Calculated values of the minimum optical phonon frequency and volume per atom are reported for 7 crystals of space group Immm. All calculations were performed with SevenNet at the SevenNet-l3i5 level.

```
crystal,min. optical phonon at Γ (cm⁻¹),volume per atom (Å³)
Mg2CuO3,159.9,9.7
Mg5Zn2O7,107.9,9.8
Ir3WO8,107.4,11.3
Mg5Zn2S7,-69.3,17.6
Mg5Zn2Se7,-66.6,20.5
CrGe2Se3,-74.1,21.3
GaSnCl5,-97.3,29.4
```

- The minimum optical phonon frequencies range from −97.3 cm⁻¹ for GaSnCl5 to 159.9 cm⁻¹ for Mg2CuO3.
- As a general tendency, crystals whose minimum optical phonon frequency is higher have a smaller volume per atom.
- One counterexample is found in Mg5Zn2Se7, whose minimum optical phonon frequency is higher than that of Mg5Zn2S7 (−66.6 cm⁻¹ against −69.3 cm⁻¹) while its volume per atom is larger (20.5 Å³ against 17.6 Å³).
- For the series Mg5Zn2O7 107.9 cm⁻¹, Mg5Zn2S7 −69.3 cm⁻¹, Mg5Zn2Se7 −66.6 cm⁻¹, obtained by moving one element down its group, the steps in minimum optical phonon frequency do not all have the same sign.
- When the crystals are divided according to whether they contain oxygen, mean minimum optical phonon frequencies of 125.1 cm⁻¹ (for the 3 that do) and −76.8 cm⁻¹ (for the others) are obtained.

The occurrence of negative values among the tabulated phonon frequencies corresponds to imaginary modes, from which it is concluded that the structure is not stable in this form.